Calculated distance to the site's neighbours and change in volume per atom for point defects in crystals that contain mercury

Below are calculated values of the distance to the site's neighbours and change in volume per atom for 20 point defects in crystals that contain mercury. The method throughout was PBE, run in Quantum ESPRESSO 7.5.

| crystal | crystal structure | defect | mean distance to neighbours (Å) | change in volume (%) |
|---|---|---|---|---|
| CdHgSeS | R3m | 25% Cu | 2.400 | −5.0 |
| Zn3HgTe2S2 | P3m1 | 25% Cl | 2.598 | 4.3 |
| Cd2HgSeS2 | P3m1 | Cu-doped, cell of 24 atoms | 2.360 | −3.4 |
| ZnHg4Se5 | R3m | 25% Au | 2.597 | −3.5 |
| ZnHgTeSe | Pmm2 | 25% I | 3.028 | 3.2 |
| HgZnTe2 | P-4m2 | 12.5% In | 2.884 | 1.9 |
| CsHgF3 | cubic perovskite | Ca-doped, cell of 35 atoms | 2.274 | −0.9 |
| CdHgS2 | R3m | I-doped, cell of 28 atoms | 3.063 | 3.9 |
| CdHgTeSe | Pmm2 | 25% Cl | 3.094 | 1.8 |
| CsK3Hg4Sb4 | P2/m | 25% In | 2.877 | 2.0 |
| HgCdSe2 | P-4m2 | Cu-doped, +0.5% biaxial strain in the (001) plane, cell of 32 atoms | 2.448 | −2.1 |
| Na2HgO2 | I4/mmm | Cd-doped, cell of 25 atoms | 2.360 | 0.4 |
| Zn3HgSeS3 | P3m1 | Au-doped, cell of 32 atoms | 2.551 | −1.4 |
| HgTe | zinc blende | 25% Sb | 2.789 | −1.4 |
| Zn2HgSeS2 | P3m1 | 25% Al | 2.439 | −0.8 |
| Hg5Te4S | R3m | 25% Cl | 2.888 | 0.4 |
| Cd3Hg4Te7 | R3m | 4.76% P | 2.541 | −1.7 |
| HgCdTe2 | R3m | Al-doped, cell of 28 atoms | 2.687 | −0.7 |
| CdHg6Te5Se2 | R3m | 20% Sb | 2.838 | −0.9 |
| Cd4Hg2Se5S | P3m1 | Bi-doped, cell of 36 atoms | 2.888 | 1.5 |

Of the crystals listed, Zn3HgTe2S2 with 25% Cl has the largest change in volume per atom, at 4.3 %, whilst CdHgSeS with 25% Cu has the smallest, at −5.0 %. There is a general tendency in the table for a larger distance to the site's neighbours to go with a larger change in volume per atom, although it does not hold for every pair. It does not hold for ZnHg4Se5 with 25% Au against Ca-doped CsHgF3: distance to the site's neighbours 2.597 Å against 2.274 Å, but change in volume per atom −3.5 % against −0.9 %, so the change in volume per atom of ZnHg4Se5 with 25% Au is smaller. Nearly matching distance to the site's neighbours values, 2.598 Å for Zn3HgTe2S2 with 25% Cl and 2.597 Å for ZnHg4Se5 with 25% Au, sit alongside a clear difference in change in volume per atom, 4.3 % against −3.5 %.